The table lists the band gaps of 11 crystals that contain tin, which we calculate with PBE0@PBE in GPAW. All structures have already been relaxed with PBE, and we use them as they are. The column of mean atomic masses needs no calculation, since the formula fixes it.

```
crystal,structure,band gap (eV),mean atomic mass (u)
SnPbTe2,C2/m,1.187,145.28
SrSnSe2,P4/mmm,0.999,91.07
RbSnBr3,cubic perovskite,1.600,88.78
ZrSnPb2O6,P4/mmm,4.215,72.03
SnS2,I-42d,3.541,60.94
Cd2SnO4,spinel,2.193,58.22
WSnO5,Pm,2.895,54.65
Hf4SiGeSn2O16,Pmmm,4.412,54.50
BaSrZrSnO6,Pmmm,5.684,53.09
SnO2,rutile,3.059,50.24
SiSn3O8,C2,4.619,42.68
```

BaSrZrSnO6 has the largest band gap in the table, 5.684 eV, and SrSnSe2 has the smallest band gap, 0.999 eV. In most cases, a larger band gap goes with a lower mean atomic mass. ZrSnPb2O6 and WSnO5 go against this tendency: ZrSnPb2O6 has the larger band gap (4.215 eV against 2.895 eV), yet its mean atomic mass is higher, 72.03 u against 54.65 u. Among the crystals that contain oxygen, 7 in all, the mean band gap is 3.868 eV. For the rest it is 1.832 eV.